Table of density and volume per atom for crystals that contain aluminium

I calculated the density and volume per atom of 17 crystals that contain aluminium with PBE, using VASP, and the table lists the results. The column of mean atomic mass needs no calculation, since the formula fixes it.

```
crystal	density (g/cm³)	volume per atom (Å³)	mean atomic mass (u)
Al3Ni5 (Cmmm)	6.625	11.73	46.8
Al5GaAs6 (C2)	3.836	23.60	54.5
Al2P (Pmmm)	2.296	20.48	28.3
Al3GaSb4 (I-42m)	4.382	30.21	79.7
AlBBi2 (P-4m2)	6.987	27.08	113.9
Al4B3Sb (F-43m)	2.378	22.88	32.8
Al2InAs3 (Cm)	4.281	25.44	65.6
AlIn2As2P (P6/mmm)	3.205	37.77	72.9
AlSe4 (I4/mmm)	4.686	24.30	68.6
ScAl3 (Fm-3m)	2.902	18.01	31.5
Al3BP4 (I-42m)	2.450	18.27	27.0
Al2H (P4/mmm)	2.141	14.21	18.3
Al2Te (antifluorite)	3.510	28.63	60.5
Al4Co (P-6m2)	2.949	18.79	33.4
YAl3N4 (P-43m)	3.793	12.36	28.2
GaAlAs2 (P1)	4.330	23.64	61.6
ScAl3As4 (Pm-3m)	4.537	19.47	53.2
```

No crystal here exceeds the volume per atom of AlIn2As2P, which is 37.77 Å³, and none falls below that of Al3Ni5, which is 11.73 Å³. Where one crystal has a larger volume per atom than another, its mean atomic mass is usually higher too. The mean atomic mass of Al2P is lower than that of Al3Ni5 (28.3 u against 46.8 u), even though Al2P has the larger volume per atom (20.48 Å³ against 11.73 Å³).